## Films with (110) faces compared by mean nearest-neighbour distance and surface energy

Calculations with rigid-ion Morse in LAMMPS supplied the mean nearest-neighbour distance and surface energy shown for the 9 films with (110) faces in this table.

```
crystal,crystal structure,film,mean nearest-neighbour distance (Å),surface energy (J/m²)
ZrTiO4(110),Pmc2_1,3.6 Å,1.86,0.76
Li2GeO3(110),Cmc2_1,4.8 Å,1.77,0.86
Li2SiO3(110),Cmc2_1,14.0 Å,1.70,1.01
SrO(110),rock salt,3.6 Å,2.46,1.04
Mg4ZnO5(110),I4/mmm,6.3 Å,2.10,1.09
TiO2(110),rutile,12.9 Å,1.90,1.65
NiO(110),rock salt,8.7 Å,2.04,2.07
ZrSiO4(110),I4_1/amd,9.3 Å,1.69,2.27
Al2O3(110),C2/m,11.3 Å,1.71,2.98
```

At 2.46 Å, the mean nearest-neighbour distance of SrO(110) is the largest listed, whereas that of ZrSiO4(110), at 1.69 Å, is the smallest. The surface energy and the mean nearest-neighbour distance show no clear relation in this table.